We ran PBEsol calculations in the unnamed code for 13 crystals that contain silicon. The table gives the resulting Poisson's ratio, electron–phonon coupling constant and longitudinal speed of sound for each of them.

| crystal | Poisson's ratio | electron–phonon coupling λ | longitudinal speed of sound (km/s) |
|---|---|---|---|
| Ti2NbSi4Ge2 (C222) | 0.1755 | 0.24 | 7.62 |
| ZrSi2 (Cmcm) | 0.1972 | 0.20 | 7.38 |
| VSiGe (I4mm) | 0.1920 | 0.23 | 7.30 |
| VWSi3Ge (P4mm) | 0.1744 | 0.18 | 7.14 |
| TaNbSi2C4 (P3m1) | 0.3289 | 0.96 | 7.02 |
| Ti2TaSi2 (P4/mbm) | 0.2215 | 0.19 | 6.76 |
| ZrRu2Si2 (I4/mmm) | 0.3182 | 0.43 | 6.45 |
| HfTiSi3Ge (C2) | 0.2068 | 0.32 | 6.34 |
| Nb2PtSi2 (Immm) | 0.2772 | 0.30 | 6.25 |
| TaWSi2Ge2 (P4/mmm) | 0.1846 | 0.21 | 6.11 |
| HfNbSi (Ima2) | 0.2226 | 0.37 | 5.82 |
| HfTa3Si2 (Fmm2) | 0.2388 | 0.42 | 5.36 |
| LaZnSi (P6_3/mmc) | 0.2072 | 0.47 | 5.29 |

Sorting the table by electron–phonon coupling constant shows that the Poisson's ratio mostly increases along with it, in the sense that a larger electron–phonon coupling constant tends to go with a higher Poisson's ratio. An exception to this trend shows up with Ti2NbSi4Ge2 and Ti2TaSi2. Although Ti2NbSi4Ge2 has the larger electron–phonon coupling constant of the two (0.24 against 0.19), its Poisson's ratio is lower, at 0.1755 against 0.2215. Of all the crystals, 5 contain germanium. Their mean electron–phonon coupling constant is 0.24, against 0.42 for the remaining ones. The electron–phonon coupling constant spans from 0.18 for VWSi3Ge up to 0.96 for TaNbSi2C4.